## Summary of minimum direct gap and ionisation energy for films with (11-20) faces that contain sulfur

The following table gives minimum direct gap and ionisation energy for 17 films with (11-20) faces that contain sulfur. These are calculated values, obtained with GPAW at the LDA level. Before these calculations, all structures had been relaxed using PBEsol.

```
crystal,crystal structure,film,minimum direct gap (eV),ionisation energy (eV)
ScInS2(11-20),–,"7 Å, S at the surface",1.16,5.277
CdHgTeS(11-20),P3m1,4.4 Å,1.92,5.711
GaCuS2(11-20),P3m1,7.5 Å,0.99,5.466
CsLuS2(11-20),P6_3/mmc,9.9 Å,1.95,4.144
MgZn3Se2S2(11-20),P3m1,9.8 Å,2.13,6.041
Pb2SeS(11-20),R-3m,4.2 Å,1.71,4.867
GeS(11-20),R3m,5.6 Å,0.88,4.932
CdZnS2(11-20),R3m,7.9 Å,1.91,6.298
MgCdTeS(11-20),P3m1,8.6 Å,1.77,6.025
ScInTeS(11-20),–,"7 Å, Te at the surface",0.78,4.924
ZnS(11-20),wurtzite,7.6 Å,2.60,6.405
MgCdS2(11-20),P3m1,6.1 Å,2.47,6.490
B2CS(11-20),R3m,8.7 Å,0.99,4.752
Zn2SeS(11-20),R3m,7.8 Å,2.06,6.068
CdHgSeS(11-20),R3m,6.4 Å,1.04,5.776
In2CS(11-20),R3m,3.8 Å,1.56,5.364
Zn3SeS2(11-20),P3m1,7.7 Å,2.14,6.120
```

- Crystals whose ionisation energy is higher mostly show a larger minimum direct gap as well.
- GaCuS2(11-20) and CsLuS2(11-20) are an exception: the ionisation energy of GaCuS2(11-20) is higher (5.466 eV against 4.144 eV), but its minimum direct gap of 0.99 eV is smaller than that of CsLuS2(11-20) (1.95 eV).
- Although the ionisation energy of CdHgTeS(11-20) (5.711 eV) is close to that of CdHgSeS(11-20) (5.776 eV), their minimum direct gaps differ markedly: 1.92 eV against 1.04 eV.
- The minimum direct gap ranges from 0.78 eV for ScInTeS(11-20) to 2.60 eV for ZnS(11-20).